Below are 6 crystals that contain selenium. For each one, GPAW calculations at the PBE+D3(BJ) level give the density, maximum atomic spin moment and mean nearest-neighbour distance shown.

```
crystal            density (g/cm³)  max. spin moment of an atom (μB)  mean nearest-neighbour distance (Å)
TaReSe4 (P-6m2)              9.326                             0.363                                 2.55
VAlSe4 (P2/m)                5.394                             0.536                                 2.49
VAlTe2Se2 (Pm)               5.961                             1.101                                 2.55
Hf3VSe4S4 (P-3m1)            6.574                             1.193                                 2.55
Hf2VTe3Se3 (P3m1)            7.648                             1.295                                 2.68
VSe2 (Pa-3)                  5.977                             2.280                                 2.51
```

The density ranges from 5.394 g/cm³ for VAlSe4 up to 9.326 g/cm³ for TaReSe4. You can see a tendency for the density to be higher where the mean nearest-neighbour distance is larger. VAlTe2Se2 and VSe2 go against the tendency. The mean nearest-neighbour distance of VAlTe2Se2 is larger (2.55 Å, compared with 2.51 Å), and still its density is lower: 5.961 g/cm³ compared with 5.977 g/cm³.